# Crystals that contain aluminium, Young's modulus, density and Poisson's ratio

I ran MACE-MPA-0 calculations in MACE on 8 crystals that contain aluminium to get their Young's modulus, density and Poisson's ratio. The table gives the results.

| crystal | structure | Young's modulus (GPa) | density (g/cm³) | Poisson's ratio |
|---|---|---|---|---|
| LaTa2AlO8 | C2 | 133.70 | 6.7 | 0.26 |
| AlGa3In2Sb6 | P31m | 59.21 | 5.2 | 0.29 |
| AlIn5N6 | P31m | 151.89 | 6.3 | 0.29 |
| AlInAs2 | Amm2 | 84.03 | 5.7 | 0.30 |
| Al3In2CuO8 | Cm | 159.12 | 5.2 | 0.33 |
| NbAlC2 | R-3m | 247.03 | 5.6 | 0.33 |
| MgZn5Al3GaO12 | Cm | 140.85 | 4.7 | 0.35 |
| BaScAlB2O7 | R3 | 48.62 | 2.9 | 0.40 |

Crystals with a higher density mostly have a lower Poisson's ratio, though not without exceptions. An exception I find is AlInAs2, whose density (5.7 g/cm³) is higher than that of AlGa3In2Sb6 (5.2 g/cm³) while its Poisson's ratio (0.30) is higher than that of AlGa3In2Sb6 (0.29). The density ranges from 2.9 g/cm³ for BaScAlB2O7 to 6.7 g/cm³ for LaTa2AlO8.